The minimum direct gap, electron affinity and ionisation energy of 7 sheets that contain bromine appear in the table that follows. They come from calculations with LDA, carried out in VASP. The crystal structures had been relaxed beforehand with PBE+D3(BJ).

\begin{tabular}{lrrrr}
\hline
crystal & form & minimum direct gap (eV) & electron affinity (eV) & ionisation energy (eV) \\
\hline
ZnGeBr6 & 2 layers & 1.301 & 5.814 & 7.09 \\
NbSe2Br2 & single layer & 1.020 & 4.439 & 5.44 \\
AuBr & 5 layers & 1.400 & 4.107 & 5.51 \\
InBrO & 2 layers & 2.086 & 5.292 & 7.33 \\
TiBrN & 2 layers & 0.504 & 5.957 & 6.46 \\
MgGeBr6 & single layer & 1.479 & 5.817 & 7.27 \\
CaCdBr4 & single layer & 3.237 & 4.397 & 7.58 \\
\hline
\end{tabular}

The highest ionisation energy in the table belongs to CaCdBr4, at 7.58 eV, and the lowest to NbSe2Br2, at 5.44 eV. As a general tendency, where the minimum direct gap is larger, the ionisation energy is higher too. This does not hold for every pair. Although the minimum direct gap of NbSe2Br2 (1.020 eV) is larger than that of TiBrN (0.504 eV), the ionisation energy of NbSe2Br2 is lower: 5.44 eV against 6.46 eV.